Density of states near the Fermi level and work function for a set of films with (001) faces

The following table gathers 16 films with (001) faces, together with their density of states near the Fermi level and work function as calculated at the revPBE level in SIESTA. Before these calculations, all structures were relaxed with a different method, PBEsol.

```
crystal         crystal structure    film  DOS within 0.2 eV of the Fermi level (states/eV per atom)  work function (eV)
AuPd2(001)                   Cmcm   9.9 Å                                                        1.2                 5.0
AlCo(001)                   P2_13   9.1 Å                                                        1.2                 4.2
Co(001)                       fcc   3.5 Å                                                        1.1                 4.1
NbIrSi(001)                  Pnma   3.6 Å                                                        1.1                 3.9
TiB(001)                     Pnma   4.5 Å                                                        1.0                 3.3
TiSiGe(001)                  C2/c   4.3 Å                                                        0.7                 3.5
CoPdSi2(001)                 P2_1   9.2 Å                                                        0.6                 4.5
NiRuGe2(001)                 P2_1  14.2 Å                                                        0.5                 4.2
Ta2NbV2C5(001)               Immm  23.0 Å                                                        0.5                 3.6
Hf2NbN3(001)                 Immm   9.5 Å                                                        0.5                 2.8
CoNiSi2(001)                 P2_1  13.3 Å                                                        0.5                 4.5
NiSi(001)                    Pnma   8.3 Å                                                        0.5                 4.2
VO2(001)                 P4_2/mnm   7.0 Å                                                        0.4                 4.4
HfCuGe(001)                I4/mmm   6.7 Å                                                        0.3                 3.2
Si(001)                  I4_1/amd  10.5 Å                                                        0.3                 4.2
YSb(001)                rock salt  15.3 Å                                                        0.1                 3.8
```

A plot of the density of states near the Fermi level against the work function would show the points scattered without a clear trend. Grouping the crystals gives the following means for the work function: 3.4 eV for the 3 that contain niobium, and 4.1 eV for the remainder. The work function ranges from 2.8 eV for Hf2NbN3(001) up to 5.0 eV for AuPd2(001).